# Crystals that contain germanium: effective electron mass and minimum direct gap

In this example, 17 crystals that contain germanium are compared. Their effective electron mass and minimum direct gap were calculated with rev-vdW-DF2, using CP2K 2026.2. It should be kept in mind that the mean atomic mass follows from the formula and is not a result of the calculations.

| crystal | structure | mean atomic mass (u) | electron mass (mₑ) | minimum direct gap (eV) |
|---|---|---|---|---|
| GeBi2Sb2Te7 | P3m1 | 135.61 | 0.119 | 0.301 |
| GeBiSbTe4 | R3m | 130.54 | 0.126 | 0.408 |
| SiGe4PbN8 | C2/m | 45.56 | 0.153 | 0.521 |
| Ge3SnTe2Se2 | Pm | 93.72 | 0.238 | 0.580 |
| Hf2GeN4 | R3m | 69.38 | 0.164 | 0.623 |
| Ge4SnTe4S | R3m | 95.17 | 0.267 | 0.624 |
| Ge8TeSe5S2 | Pm | 72.98 | 0.260 | 0.679 |
| GeSnSe2 | Pmn2_1 | 87.32 | 0.255 | 0.800 |
| GeSnSe2 | Pmc2_1 | 87.32 | 0.244 | 0.888 |
| AlGeTe3 | P-31m | 96.48 | 0.094 | 0.947 |
| HfGe5N8 | I-4 | 46.69 | 0.204 | 1.186 |
| SiGe5N8 | I-4 | 35.95 | 0.236 | 1.956 |
| GeSnO2 | P4/nmm | 55.83 | 0.313 | 1.968 |
| Si5GeN8 | I-4 | 23.22 | 0.713 | 3.672 |
| GeO2 | I-42d | 34.88 | 0.478 | 3.800 |
| BaGeF4 | P4/nmm | 47.66 | 0.692 | 4.009 |
| GeF2 | P2_12_12_1 | 36.88 | 1.169 | 4.431 |

The smallest effective electron mass in this set, 0.094 mₑ, belongs to AlGeTe3, and the largest effective electron mass, 1.169 mₑ, belongs to GeF2. It can be seen that effective electron mass and minimum direct gap mostly rise together: the crystals with a larger effective electron mass usually have a larger minimum direct gap. Not all crystals follow the trend, as Ge3SnTe2Se2 and AlGeTe3 show. The effective electron mass is larger for Ge3SnTe2Se2 (0.238 mₑ versus 0.094 mₑ), but the minimum direct gap of Ge3SnTe2Se2, 0.580 eV, is smaller than that of AlGeTe3, 0.947 eV.

It should be kept in mind that such calculations cannot tell whether every crystal listed here can actually be made. Some are known only from calculations.